Here are 9 crystals that contain rubidium with their maximum zone-centre phonon frequency without LO shift and elastic constant C33, all calculated with PBEsol in VASP 6.6.1.

```
crystal	structure	max. phonon at Γ, no LO shift (cm⁻¹)	C33 (GPa)
Rb3BrCl2	P-3m1	146.5	21.93
RbSn2AsBr2	P-6m2	160.5	62.03
RbKS	P4/nmm	198.4	36.65
RbLiSe	P4/nmm	357.6	35.49
RbIO3	R3m	702.9	41.91
CsRbH2	P4/mmm	716.1	46.60
RbNaI2O8	R-3m	842.2	39.12
RbSrCO3F	P-6m2	1434.0	100.00
RbAlC2O6	R-3	1439.4	64.19
```

- The maximum zone-centre phonon frequency without LO shift is highest for RbAlC2O6, at 1439.4 cm⁻¹, and lowest for Rb3BrCl2, at 146.5 cm⁻¹.
- I see a tendency for the elastic constant C33 to be higher in crystals whose maximum zone-centre phonon frequency without LO shift is higher.
- Against this tendency, RbNaI2O8 has a higher maximum zone-centre phonon frequency without LO shift than RbSn2AsBr2 (842.2 cm⁻¹ against 160.5 cm⁻¹) and yet a lower elastic constant C33 (39.12 GPa against 62.03 GPa).
- The mean maximum zone-centre phonon frequency without LO shift is 1104.6 cm⁻¹ among the crystals that contain oxygen (there are 4) and 315.8 cm⁻¹ among the others.